Minimum direct gap and density of crystals of space group R-3

The table below lists the minimum direct gap and density of 14 crystals of space group R-3, as calculated with PBEsol in GPAW.

```
crystal,minimum direct gap (eV),density (g/cm³)
MgCdC2O6,4.6,4.151
GePbB2O6,4.2,5.982
MgGeO3,4.1,4.894
CsBiF6,3.3,4.979
CdTiO3,3.1,5.908
LaZn2SbO6,2.8,6.023
AlAgGe2O6,2.0,5.010
ZrMnO3,2.0,5.385
Ti3SnO8,1.9,5.459
AlInS3,1.7,4.074
In2O3,1.2,6.860
Na2BiPO6,0.7,5.938
TlAgGe2O6,0.5,6.535
Cr2S3,0.3,4.227
```

Within this table, the minimum direct gap and the density show no clear relation to each other. Among the crystals listed, MgCdC2O6 has the largest minimum direct gap, at 4.6 eV, and Cr2S3 the smallest, at 0.3 eV.